## Distance to the site's neighbours and change in volume per atom of point defects in crystals that contain molybdenum

The table that follows gathers 13 point defects in crystals that contain molybdenum together with their distance to the site's neighbours and change in volume per atom. The values are not measured but calculated, with PBE+D3(BJ) as implemented in the unnamed plane-wave code.

| crystal | crystal structure | defect | mean distance to neighbours (Å) | change in volume (%) |
|---|---|---|---|---|
| Ta2Mo2Te3S5 | Cm | 12.5% In | 2.54 | 1.5 |
| NbMo3S8 | Pmm2 | 3.12% P | 2.43 | −0.5 |
| WMoSe2S2 | P3m1 | P-doped, cell of 36 atoms | 2.41 | −0.6 |
| TaMoS4 | P-6m2 | 6.25% Cl | 2.48 | −0.9 |
| ReMo3S8 | Pmm2 | 6.25% Br | 2.62 | 1.2 |
| TiPdMoS6 | Cm | Se-doped, cell of 45 atoms | 2.61 | 0.5 |
| MoSeS | R3m | 11.1% Cl, −3% biaxial strain in the (0001) plane | 2.45 | 0.4 |
| WMoSeS3 | P3m1 | 11.1% Bi | 2.66 | 2.2 |
| WMoSe3S | P3m1 | 25% Bi | 2.84 | 3.5 |
| W3MoS8 | P-6m2 | Sc-doped, cell of 48 atoms | 2.47 | 0.7 |
| MoTe2 | P2_1/m | Se-doped, cell of 24 atoms | 2.52 | −0.8 |
| WMoS2O2 | P-6m2 | F-doped, cell of 24 atoms | 2.23 | −2.5 |
| ReWMo2Se8 | Imm2 | 12.5% P | 2.42 | −4.7 |

The distance to the site's neighbours ranges from 2.23 Å for F-doped WMoS2O2 to 2.84 Å for WMoSe3S with 25% Bi. On the whole, crystals with a larger change in volume per atom also have a larger distance to the site's neighbours, although the rule is not without exceptions. Consider NbMo3S8 with 3.12% P and TaMoS4 with 6.25% Cl. The change in volume per atom is −0.5 % for NbMo3S8 with 3.12% P and −0.9 % for TaMoS4 with 6.25% Cl, so NbMo3S8 with 3.12% P has the larger change in volume per atom. Its distance to the site's neighbours, however, is smaller: 2.43 Å, as against 2.48 Å.